This table covers 20 crystals of space group P-6m2. It shows density of states near the Fermi level and formation energy. Each value is a PBE result from VASP 6.6.1.

| crystal | DOS within 0.2 eV of the Fermi level (states/eV per atom) | formation energy (eV/atom) |
|---|---|---|
| InCo4Ge | 1.750 | 0.1774 |
| NiIr5 | 1.347 | 0.0721 |
| Ru4SiGe | 1.297 | -0.0184 |
| NiRu3 | 1.009 | 0.0599 |
| Mn3Cr3Ge2 | 0.801 | -0.0212 |
| RuBC | 0.743 | 0.5237 |
| Sc2Fe2N3Cl3 | 0.703 | -0.6502 |
| Ti2P4S | 0.658 | -0.1156 |
| Cr2BiSb | 0.583 | 0.2586 |
| Nb4AlCdC2 | 0.427 | -0.4832 |
| TaWN2 | 0.419 | -0.5945 |
| In2NiCu2Pd | 0.417 | -0.0988 |
| BaCaZn2Ge2 | 0.371 | -0.4849 |
| Be3TlBi2P | 0.361 | 0.1537 |
| SrPbP | 0.326 | -0.4361 |
| AgAu4Sb | 0.318 | 0.0322 |
| Ag2Hg | 0.312 | 0.0844 |
| TiTaC2 | 0.305 | -0.6204 |
| Be3GaBi2P | 0.262 | 0.2034 |
| Ge3C | 0.221 | 0.5797 |

Formation energy spans from -0.6502 eV/atom for Sc2Fe2N3Cl3 to 0.5797 eV/atom for Ge3C. So Ge3C has the highest formation energy and Sc2Fe2N3Cl3 the lowest formation energy. In this table, density of states near the Fermi level and formation energy show no clear relation.